### Calculated Poisson's ratio and density of crystals of space group R3m

The table lists the calculated Poisson's ratio and density of 7 crystals of space group R3m. All values were obtained with PET-OMAD-S in UPET 0.3.1.

```
crystal	Poisson's ratio	density (g/cm³)
Al4As2PN	0.346	3.33
In3BAs2P2	0.320	5.09
In5SbAsP3	0.302	5.19
In5As4P	0.297	5.43
ZnCd3TeSe3	0.347	5.68
Zn3CdTe3Se	0.315	5.71
LuScBiSb	0.323	8.50
```

Ordering the crystals by density gives no recognisable order in the Poisson's ratio. A mean density of 4.76 g/cm³ is found for the 4 crystals that contain phosphorus, compared with 6.63 g/cm³ for the rest.